Table of outward shift of the neighbours, maximum shift of a host atom and defect formation energy for copper vacancies

This table gives the outward shift of the neighbours, maximum shift of a host atom and defect formation energy for 8 copper vacancies. The values come from calculations with MACE-MPA-0, done in MACE.

| crystal | crystal structure | defect | mean outward shift of neighbours (Å) | max. shift of a host atom (Å) | defect formation energy (eV) |
|---|---|---|---|---|---|
| SrCaCu10 | P6/mmm | Cu vacancy (site 1 of 3), cell of 35 atoms | -0.015 | 0.1 | 0.7 |
| Al3CoCuIr | P4mm | Cu vacancy, cell of 23 atoms | -0.033 | 0.1 | 0.5 |
| Cu3Ge | P-6m2 | Cu vacancy (next to 12 Cu), cell of 35 atoms | -0.022 | 0.1 | 1.3 |
| AlCu | R-3m | Cu vacancy, cell of 31 atoms | -0.005 | 0.1 | 0.6 |
| ThCu2Si2 | I4/mmm | Cu vacancy, cell of 24 atoms | -0.045 | 0.0 | 1.0 |
| Co2CuS4 | spinel | Cu vacancy, cell of 27 atoms | 0.014 | 0.0 | 1.2 |
| CuPt | R-3m | Cu vacancy, cell of 31 atoms | -0.018 | 0.0 | 1.1 |
| CuAu3 | Cu3Au type | Cu vacancy, cell of 31 atoms | -0.011 | 0.0 | 0.3 |

The defect formation energy ranges from 0.3 eV for the Cu vacancy in CuAu3 to 1.3 eV for the Cu vacancy in Cu3Ge. The data give no clear trend between the defect formation energy and the maximum shift of a host atom.

The defect energies assume exchange of atoms with the pure elements. The defects are neutral.